Calculated electron affinity, minimum direct gap and ionisation energy of films with (11-20) faces

Here we collect calculated values of the electron affinity, minimum direct gap and ionisation energy for 13 films with (11-20) faces. Every value comes from LAK calculations run in VASP. The crystal structures had been relaxed beforehand with a different method, PBEsol.

```
crystal            crystal structure                    film  electron affinity (eV)  minimum direct gap (eV)  ionisation energy (eV)
LiAg2BrCl2(11-20)               P3m1                   3.8 Å                    3.41                      3.2                   6.570
GaAlN2(11-20)                   P3m1                   9.4 Å                    3.19                      2.9                   6.084
AlGaPN(11-20)                   P3m1                   3.5 Å                    2.89                      3.0                   5.881
Cd5Te2SeS2(11-20)                R3m                   8.7 Å                    3.88                      1.9                   5.813
MgSnN2(11-20)                   P3m1                   3.4 Å                    4.17                      1.7                   5.770
MgO(11-20)                  P6_3/mmc                   8.7 Å                    2.08                      3.6                   5.644
ZnHg4Se5(11-20)                  R3m                   4.3 Å                    3.99                      1.6                   5.578
HgCdTe2(11-20)                     –  9 Å, Te at the surface                    3.93                      1.3                   5.199
Si(11-20)                   P6_3/mmc         7.6 Å, H-capped                    2.96                      2.5                   5.198
NaBiS2(11-20)                   R-3m                   8.0 Å                    2.75                      2.4                   4.982
Al2SbP(11-20)                   P3m1                  12.3 Å                    3.70                      1.3                   4.955
Mg2AsCl(11-20)                   R3m                  10.9 Å                    3.34                      1.4                   4.724
Mg3P2(11-20)                   P-3m1                  10.3 Å                    3.10                      1.5                   4.629
```

The ionisation energy and the minimum direct gap tend to rise together: a higher ionisation energy mostly goes with a larger minimum direct gap. Compare GaAlN2(11-20) with MgO(11-20). The ionisation energy is 6.084 eV for GaAlN2(11-20) and 5.644 eV for MgO(11-20), so GaAlN2(11-20) has the higher ionisation energy, but its minimum direct gap is smaller: 2.9 eV against 3.6 eV. The tendency fails too for MgSnN2(11-20) relative to Si(11-20). The ionisation energy of MgSnN2(11-20) is higher (5.770 eV and 5.198 eV respectively), but its minimum direct gap is smaller (1.7 eV and 2.5 eV respectively). The crystals NaBiS2(11-20) and Al2SbP(11-20) have nearly the same ionisation energy (4.982 eV and 4.955 eV) but clearly different minimum direct gaps (2.4 eV and 1.3 eV). Of the crystals listed, LiAg2BrCl2(11-20) has the highest ionisation energy (6.570 eV) and Mg3P2(11-20) the lowest (4.629 eV).